# Comparison of ionisation energy and minimum direct gap across films that contain calcium

The table lists the ionisation energy and minimum direct gap of 7 films that contain calcium, calculated with HSE06@PBE in GPAW 26.7.0. The crystal structures were relaxed beforehand with PBEsol.

| crystal | crystal structure | film | ionisation energy (eV) | minimum direct gap (eV) |
|---|---|---|---|---|
| CaMg2Sb2(0001) | P-3m1 | 7.5 Å | 4.309 | 2.3 |
| BaCa2S3(11-20) | P-3m1 | 6.2 Å | 4.518 | 2.5 |
| CaCd2Sb2(10-11) | P-3m1 | 14.2 Å | 4.596 | 1.1 |
| Rb2CaH4(001) | I4/mmm | 21.9 Å | 4.788 | 4.3 |
| Ba2CaB2O6(100) | C2/m | 4.2 Å | 4.917 | 3.7 |
| CaHfO2F2(11-20) | R3m | 3.7 Å | 7.053 | 5.8 |
| CaHgF4(100) | Cmmm | 10.9 Å | 9.379 | 4.0 |

The highest ionisation energy in the table belongs to CaHgF4(100) (9.379 eV), the lowest to CaMg2Sb2(0001) (4.309 eV). Where the minimum direct gap is larger, the ionisation energy is mostly higher too. CaMg2Sb2(0001) and CaCd2Sb2(10-11) depart from this. CaMg2Sb2(0001) has the larger minimum direct gap (2.3 eV against 1.1 eV), yet its ionisation energy is lower (4.309 eV against 4.596 eV).